### Summary of minimum direct gap, mean nearest-neighbour distance and c-axis lattice thermal conductivity at 300 K for crystals that contain sulfur

Below are the minimum direct gap, mean nearest-neighbour distance and c-axis lattice thermal conductivity at 300 K of 12 crystals that contain sulfur. All values were calculated with PBEsol in the unnamed plane-wave code.

<table>
<tr><th>crystal</th><th>structure</th><th>minimum direct gap (eV)</th><th>mean nearest-neighbour distance (Å)</th><th>c-axis lattice thermal conductivity at 300 K (W/(m K))</th></tr>
<tr><td>MgPb2SeS2</td><td>P-3m1</td><td>0.69</td><td>2.83</td><td>1.15</td></tr>
<tr><td>CdZnS2</td><td>P3m1</td><td>1.23</td><td>2.39</td><td>5.38</td></tr>
<tr><td>MgZn3SeS3</td><td>R3m</td><td>1.98</td><td>2.36</td><td>14.16</td></tr>
<tr><td>MgZn3SeS3</td><td>P3m1</td><td>1.61</td><td>2.35</td><td>9.20</td></tr>
<tr><td>Pb8Te4SeS3</td><td>R-3m</td><td>0.40</td><td>3.04</td><td>1.40</td></tr>
<tr><td>Zn3TeS2</td><td>P3m1</td><td>0.25</td><td>2.36</td><td>8.68</td></tr>
<tr><td>Ba3SeS2</td><td>P-3m1</td><td>2.06</td><td>3.19</td><td>4.34</td></tr>
<tr><td>MgZn4S5</td><td>I-4m2</td><td>2.25</td><td>2.34</td><td>12.40</td></tr>
<tr><td>Zn3Be2SeS4</td><td>I-4m2</td><td>2.71</td><td>2.23</td><td>16.87</td></tr>
<tr><td>Mg2Zn2CdS5</td><td>I-4m2</td><td>2.04</td><td>2.39</td><td>6.21</td></tr>
<tr><td>MgZn3S4</td><td>P3m1</td><td>2.22</td><td>2.33</td><td>13.19</td></tr>
<tr><td>CdS</td><td>wurtzite</td><td>1.09</td><td>2.52</td><td>14.79</td></tr>
</table>

At the top of the range in c-axis lattice thermal conductivity at 300 K stood Zn3Be2SeS4 with 16.87 W/(m K), and at the bottom MgPb2SeS2 with 1.15 W/(m K). A larger mean nearest-neighbour distance tended to go with a lower c-axis lattice thermal conductivity at 300 K. A counterexample was CdS compared with MgZn3SeS3 (P3m1). Its mean nearest-neighbour distance of 2.52 Å exceeded the 2.35 Å of MgZn3SeS3 (P3m1), but its c-axis lattice thermal conductivity at 300 K of 14.79 W/(m K) was higher than the 9.20 W/(m K) of MgZn3SeS3 (P3m1). The tendency also failed for MgZn3SeS3 (R3m) and MgZn4S5. Here MgZn3SeS3 (R3m) was the crystal with the larger mean nearest-neighbour distance, 2.36 Å compared with 2.34 Å, and still its c-axis lattice thermal conductivity at 300 K was higher than that of MgZn4S5: 14.16 W/(m K) against 12.40 W/(m K). A close match in mean nearest-neighbour distance between MgZn3SeS3 (R3m) and Mg2Zn2CdS5, 2.36 Å and 2.39 Å, did not carry over to the c-axis lattice thermal conductivity at 300 K, which was 14.16 W/(m K) and 6.21 W/(m K).